In this table you will find 7 films with (11-20) faces. I computed their band gap and ionisation energy with LDA, running VASP. These values rest on structures that had already been relaxed, using PBEsol rather than the present method.

| crystal | crystal structure | film | band gap (eV) | ionisation energy (eV) |
|---|---|---|---|---|
| ZnGeN2(11-20) | R3m | 8.0 Å | 0.5 | 5.78 |
| Al2AsP(11-20) | R3m | 9.9 Å | 0.8 | 5.67 |
| ZnCdSe2(11-20) | R3m | 8.3 Å | 1.5 | 5.92 |
| NaBiS2(11-20) | R-3m | 8.0 Å | 1.7 | 4.98 |
| AlP(11-20) | wurtzite | 7.7 Å | 1.8 | 6.03 |
| AlGaO3(11-20) | R-3 | 9.8 Å | 2.3 | 7.40 |
| MgZnSe2(11-20) | P3m1 | 6.1 Å | 2.4 | 6.16 |

If we sort the table by band gap, ZnGeN2(11-20) comes at one end with 0.5 eV and MgZnSe2(11-20) at the other with 2.4 eV. On the whole, crystals with a larger band gap also have a higher ionisation energy, though the rule is not strict. Not every pair fits. For NaBiS2(11-20) and ZnGeN2(11-20) the band gap is 1.7 eV and 0.5 eV, the ionisation energy 4.98 eV and 5.78 eV, so NaBiS2(11-20) has the lower ionisation energy in spite of its larger band gap.